### Calculated defect formation energy and maximum shift of a host atom for point defects in crystals that contain gallium

Listed here are the defect formation energy and maximum shift of a host atom of 12 point defects in crystals that contain gallium. All values were obtained from PET-OMat-S+D3(BJ) calculations run in UPET.

```
crystal     crystal structure                                                                  defect  defect formation energy (eV)  max. shift of a host atom (Å)
GaIn2P3                  P3m1                                        P interstitial, cell of 25 atoms                           2.5                            1.2
Ga8Se7S                  P3m1                                        H interstitial, cell of 49 atoms                           0.8                            0.5
AlGaIn4Sb6                 Pm                       Sb-on-In antisite (site 4 of 4), cell of 24 atoms                           1.2                            0.5
Al3Ga3AsP5               P3m1                              Ga vacancy (site 3 of 3), cell of 35 atoms                           4.2                            0.5
AlGa3AsP3                 R3m                               P vacancy (site 2 of 3), cell of 31 atoms                           3.2                            0.3
AlGa2InO6                  R3                                        H interstitial, cell of 41 atoms                           1.0                            0.3
GaIn3Se2S2               P3m1                              Se vacancy (site 2 of 2), cell of 31 atoms                           2.0                            0.3
Ga4Se3S                  P3m1                              Se vacancy (site 1 of 3), cell of 31 atoms                           2.8                            0.3
AlGaInN3                 P3m1  Ga vacancy, −1.5% biaxial strain in the (0001) plane, cell of 23 atoms                           7.0                            0.2
GaAlP2                    R3m                                       Ga interstitial, cell of 29 atoms                           3.2                            0.2
GaAlN2                     Cm                       Ga-on-Al antisite (site 1 of 3), cell of 24 atoms                           1.9                            0.1
GaAlAs2                 I-42d                                     Ga-on-Al antisite, cell of 40 atoms                           0.2                            0.0
```

Within this table, maximum shift of a host atom cannot be predicted from defect formation energy in any evident way. The highest defect formation energy in the table is found for the Ga vacancy in AlGaInN3 (7.0 eV), and the lowest defect formation energy for the Ga-on-Al antisite in GaAlAs2 (0.2 eV).

Neutral defects are assumed throughout, and atoms added or removed are exchanged with the pure elements.